### Data on maximum zone-centre phonon frequency without LO shift, minimum optical phonon frequency and mean nearest-neighbour distance for crystals that contain copper

Using CP2K 2026.2 with LDA, we calculated the maximum zone-centre phonon frequency without LO shift, minimum optical phonon frequency and mean nearest-neighbour distance of 14 crystals that contain copper, and the results are collected in the table.

```
crystal     structure  max. phonon at Γ, no LO shift (cm⁻¹)  min. optical phonon at Γ (cm⁻¹)  mean nearest-neighbour distance (Å)
CuSbS2           P3m1                                   344                               21                                 2.33
ZnCu2GeTe4      I-42m                                   224                               54                                 2.55
GaCuSe2         I-42d                                   252                               68                                 2.38
CuO2             R-3m                                   503                              273                                 1.92
ZnCuAgGeS4        I-4                                   369                               60                                 2.27
Tl5CuSe8        P-42m                                   202                               27                                 2.56
Cu2ZnSnS4       I-42m                                   351                               77                                 2.28
CuBiNCl           R3m                                   370                              −85                                 2.34
ZnGaCuSe3          Cm                                   267                               60                                 2.37
AlCuO2       P6_3/mmc                                   863                               79                                 1.86
GaTlCu2S4         I-4                                   336                               69                                 2.29
AlCuTe2          P3m1                                   353                               35                                 2.54
CuSnO2         P4/nmm                                   581                               19                                 1.99
Cu2HgGeS4       I-42m                                   375                               48                                 2.28
```

Among all entries, Tl5CuSe8 shows the largest mean nearest-neighbour distance (2.56 Å) and AlCuO2 the smallest (1.86 Å). Sorting by mean nearest-neighbour distance shows a tendency: the larger the mean nearest-neighbour distance, the lower the maximum zone-centre phonon frequency without LO shift, with some departures. Consider CuBiNCl and Cu2ZnSnS4. Although the mean nearest-neighbour distance of CuBiNCl is larger (2.34 Å against 2.28 Å), its maximum zone-centre phonon frequency without LO shift is higher: 370 cm⁻¹ against 351 cm⁻¹. Negative entries in the phonon table denote imaginary frequencies, which indicate that the structure is not stable in this form.